**Table of gap between filled and empty levels and defect formation energy for point defects in crystals that contain magnesium**

The gap between filled and empty levels and defect formation energy reported here for 9 point defects in crystals that contain magnesium are calculated values. I obtained them with PBEsol, as implemented in ABINIT, and list them in the table.

| crystal | crystal structure | defect | gap between filled and empty levels (eV) | defect formation energy (eV) |
|---|---|---|---|---|
| Mg2Al3GaO8 | Cm | O vacancy (site 8 of 8), cell of 27 atoms | 3.02 | 5.66 |
| MgZn2O3 | P-3m1 | Mg-on-Zn antisite, +3% biaxial strain in the (0001) plane, cell of 24 atoms | 1.83 | -2.80 |
| MgO | P4_2/mnm | Mg vacancy, cell of 31 atoms | 0.00 | 8.92 |
| MgAlInO4 | R3m | Mg-on-Al antisite, cell of 28 atoms | 0.00 | 3.10 |
| Mg2SiSnN4 | I-4 | Si-on-Sn antisite, cell of 32 atoms | 2.24 | -2.91 |
| MgPb3Te2Se2 | R-3m | Pb vacancy (next to 6 Te), cell of 31 atoms | 0.00 | 1.77 |
| MgCd5Se3S3 | Pm | Se vacancy (next to 4 Cd), cell of 23 atoms | 1.44 | 2.67 |
| MgSiO3 | C2/m | O vacancy (next to 1 Mg and 2 Si), cell of 29 atoms | 2.40 | 6.57 |
| MgAl2S4 | Pnma | Al-on-Mg antisite, cell of 28 atoms | 0.00 | 2.27 |

In this table I find no clear relation between the defect formation energy and the gap between filled and empty levels.